# Debye temperature, shear modulus and bulk modulus across crystals of space group Cm that contain nitrogen

The following table covers 10 crystals of space group Cm that contain nitrogen and gives their Debye temperature, shear modulus and bulk modulus as calculated with PET-MAD-S 1.6+D3(BJ) in UPET.

| crystal | elastic Debye temperature (K) | shear modulus (GPa) | bulk modulus (GPa) |
|---|---|---|---|
| Ga3In3Sb2N4 | 265.6 | 28.50 | 90 |
| YGa4InN6 | 498.9 | 75.36 | 169 |
| AlGa3P2N2 | 534.4 | 71.54 | 121 |
| AlB2PN2 | 634.9 | 46.41 | 84 |
| Sc4AlIn3N8 | 700.0 | 138.50 | 209 |
| Sc3AlIn2N6 | 709.4 | 136.52 | 208 |
| Sc4AlGaIn2N8 | 713.5 | 135.30 | 217 |
| Sc4AlGa2InN8 | 727.8 | 132.06 | 213 |
| Sc3Al2InN6 | 740.9 | 123.66 | 189 |
| YSc5InN7 | 748.5 | 142.31 | 186 |

YSc5InN7 tops the table in shear modulus with 142.31 GPa. Ga3In3Sb2N4 sits at the bottom with 28.50 GPa. The bulk modulus and the shear modulus mostly increase together across the table. One exception is Sc4AlGa2InN8 compared with YSc5InN7. Its bulk modulus is higher (213 GPa against 186 GPa), while its shear modulus is lower (132.06 GPa against 142.31 GPa). Sc4AlIn3N8 and Sc4AlGaIn2N8 form another counterexample. Sc4AlGaIn2N8 carries the higher bulk modulus of the two, 217 GPa to 209 GPa, yet Sc4AlGaIn2N8 ends up with a lower shear modulus, 135.30 GPa versus 138.50 GPa. Crystals that contain scandium, 6 in all, average 134.72 GPa in shear modulus, against 55.45 GPa for the remainder. Whether all of these crystals can be made lies outside what these calculations show, and some of them exist only on paper.